## Results for crystals that contain aluminium: band gaps

We calculate the band gaps of 12 crystals that contain aluminium with r2SCAN0, using VASP, and collect the values in the table below. A relaxation with r2SCAN precedes these calculations and supplies the crystal structures. The calculations do not produce the mean atomic mass. It comes directly from the chemical formula.

| crystal | mean atomic mass (u) | band gap (eV) |
|---|---|---|
| Al3In5Te8 (C2) | 104.74 | 1.16 |
| AlGa2Sb3 (I-4m2) | 88.62 | 1.76 |
| Al4C3 (R-3m) | 20.57 | 3.12 |
| Al2GaInSb4 (P-4m2) | 90.69 | 1.84 |
| Al5Sb2As2P (R3m) | 55.92 | 1.93 |
| AlGa2N3 (Imm2) | 34.74 | 4.78 |
| AlN (rock salt) | 20.49 | 7.31 |
| LuSc2AlO6 (P-6m2) | 38.79 | 6.36 |
| Al2GaIn5Te8 (C2) | 107.41 | 1.55 |
| AlN (WC type) | 20.49 | 2.39 |
| ScAlSi2O7 (C2) | 21.83 | 7.77 |
| ScAl3O6 (R-3) | 22.19 | 8.23 |

ScAl3O6 has the largest band gap in the table, at 8.23 eV, and Al3In5Te8 the smallest, at 1.16 eV. In general, the band gap falls as the mean atomic mass rises, although not in every case. ScAl3O6 departs from this tendency: its mean atomic mass is higher than that of AlN (WC type) (22.19 u against 20.49 u), yet its band gap is larger (8.23 eV against 2.39 eV). A further exception is LuSc2AlO6. Compared with Al4C3, it shows a higher mean atomic mass (38.79 u versus 20.57 u) but a band gap that is larger (6.36 eV versus 3.12 eV).